Calculated bulk modulus, Debye temperature and Young's modulus of crystals of space group Amm2

I calculated the bulk modulus, Debye temperature and Young's modulus of 18 crystals of space group Amm2 with PET-OMat-S, using UPET, and put the results in the table below.

```
crystal       bulk modulus (GPa)  elastic Debye temperature (K)  Young's modulus (GPa)
Pd5PtSi3                   177.7                         313.19                    146
Ta2Co4Si3Ge                197.7                         408.60                    211
Sc2Zr4GaTe2                 95.8                         323.85                    126
Zn2Cd2TeSeS2                49.8                         228.55                     54
WGeO5                      166.4                         502.58                    200
Al3GaSbAs3                  58.4                         330.94                     88
ThLa2Cd3Ir3                 95.3                         191.73                     82
Ni2CuAu3Sn2                 94.8                         189.48                     71
La2AlSi                     52.1                         277.62                     81
Fe5NiGeSn                  117.9                         358.15                    141
Al3NiCuRh                  152.0                         442.11                    167
Co3Cu3W2                   215.9                         362.65                    209
TiAl2CoPt2                 175.6                         376.60                    210
Zr2CoAg                    110.4                         225.66                     69
Co5IrWMo                   254.6                         459.80                    340
YVPb2O6                     55.9                         227.02                     53
Ta3Nb4W2Mo                 201.0                         243.97                    129
Ca2CdPd                     35.7                         205.39                     41
```

Of all the entries, Co5IrWMo comes out with the highest bulk modulus (254.6 GPa), while the lowest bulk modulus belongs to Ca2CdPd (35.7 GPa). As a rough trend, the entries with a higher bulk modulus also have a higher Young's modulus. One case that doesn't fit is Zr2CoAg compared with Al3GaSbAs3. The bulk modulus of Zr2CoAg is 110.4 GPa and that of Al3GaSbAs3 is 58.4 GPa, but the Young's modulus of Zr2CoAg (69 GPa) is lower than the 88 GPa of Al3GaSbAs3. The mean bulk modulus is 209.5 GPa among the 4 crystals that contain tungsten, against 104.9 GPa among those that don't. Keep in mind that these calculations say nothing about whether every crystal here can be made. Some are only hypothetical.